Table of shear modulus, elastic constant C11 and elastic constant C44 for crystals of space group I-4m2

The table below lists the shear modulus, elastic constant C11 and elastic constant C44 of 7 crystals of space group I-4m2, calculated with MACE-MPA-0+D3(BJ) in MACE 0.3.16.

```
crystal	shear modulus (GPa)	C11 (GPa)	C44 (GPa)
NbAlSi2O8	33	308	8.63
In3AsP2	26	110	36.39
Hf2SiSnO8	58	324	36.59
ZrGeO4	54	269	45.28
LaNbSi2O8	59	301	50.81
YNbSi2O8	79	349	73.80
ScNbSi2O8	91	368	83.44
```

In terms of shear modulus, the extremes are ScNbSi2O8 (91 GPa) and In3AsP2 (26 GPa). Crystals with a higher shear modulus generally have a higher elastic constant C44 as well, although the trend is not without exceptions. For NbAlSi2O8 and In3AsP2 the pattern is reversed: NbAlSi2O8 has the higher shear modulus (33 GPa vs 26 GPa) but the lower elastic constant C44 (8.63 GPa vs 36.39 GPa).